Table of defect formation energy, density of states near the Fermi level and outward shift of the neighbours for point defects in crystals that contain carbon

The table lists 14 point defects in crystals that contain carbon together with their defect formation energy, density of states near the Fermi level and outward shift of the neighbours. All values were calculated with PBEsol in VASP 6.6.1.

| crystal | crystal structure | defect | defect formation energy (eV) | DOS within 0.4 eV of the Fermi level (states/eV per atom) | mean outward shift of neighbours (Å) |
|---|---|---|---|---|---|
| SnGeSiC | R3m | Sn-on-Si antisite, cell of 28 atoms | 1.304 | 0.08 | 0.2 |
| Si6GeC5 | Pmm2 | Ge-on-C antisite (site 3 of 3), cell of 48 atoms | 2.975 | 0.08 | 0.3 |
| Al3InC3 | P-6m2 | C vacancy (5-fold site), cell of 27 atoms | 0.637 | 0.20 | 0.1 |
| Zr6CN5 | Cmmm | C-on-N antisite (site 2 of 3), cell of 24 atoms | 1.851 | 0.27 | 0.0 |
| HfTa2NbC4 | I4/mmm | Hf vacancy, cell of 31 atoms | 6.115 | 0.27 | 0.0 |
| HfTi3C2N2 | Pmm2 | N vacancy (site 1 of 2), cell of 31 atoms | 3.277 | 0.29 | 0.1 |
| Ti4CN3 | R-3m | Ti vacancy (next to 3 C and 3 N), cell of 31 atoms | 5.896 | 0.31 | 0.1 |
| Hf5NbAl2C4 | P3m1 | Hf vacancy (site 3 of 5), cell of 35 atoms | 5.608 | 0.32 | 0.1 |
| TaNbC2 | R-3m | C vacancy (next to 6 Nb), cell of 31 atoms | 0.305 | 0.35 | 0.1 |
| Ta2NbC3 | P-3m1 | C vacancy (next to 6 Ta), cell of 23 atoms | 0.687 | 0.36 | 0.0 |
| Re2C | P6_3/mmc | Re vacancy, cell of 23 atoms | 4.749 | 0.38 | 0.0 |
| LaNi2B2C | I4/mmm | Ni-on-B antisite, cell of 30 atoms | 1.926 | 0.40 | 0.3 |
| Hf2SnC | P6_3/mmc | Hf-on-Sn antisite, cell of 32 atoms | 1.834 | 0.44 | 0.0 |
| TiAl2Mo3C2 | P3m1 | Al-on-Mo antisite (site 2 of 3), cell of 32 atoms | 1.016 | 0.47 | 0.0 |

For the Hf vacancy in HfTa2NbC4 the defect formation energy is 6.115 eV, the highest value in the table. For the C vacancy in TaNbC2 it is 0.305 eV, the lowest value. Plotting the defect formation energy against the density of states near the Fermi level would give a scattered picture. In this table the two show no clear connection. The defects have no net charge. Atoms removed or added are exchanged with the pure elements.